# Crystals of space group Fmmm, volume per atom and density

Calculated volume per atom and density of 13 crystals of space group Fmmm are given below. Method: PBE. Program: the unnamed code. PBE usually overestimates volumes slightly. Densities are therefore slightly underestimated.

```
crystal  volume per atom (Å³)  density (g/cm³)
Al3Ir2                   20.3              7.6
Sc                       25.1              3.0
Si2C                     13.2              2.9
Co                       11.6              8.4
P                        15.0              3.4
W                        16.1             18.9
Ca                       43.1              1.5
Ag                       18.1              9.9
WSe2                     21.6              8.8
HgH                      29.8              5.6
Re                       15.0             20.6
Pb                       35.1              9.8
Nb                       18.1              8.5
```

The volume per atom of Ca, 43.1 Å³, is the largest in the table. That of Co, 11.6 Å³, is the smallest. The data show no clear dependence of density on volume per atom. Mean atomic mass (u) over volume per atom (Å³) gives density. A factor of 1.6605 converts the result to g/cm³.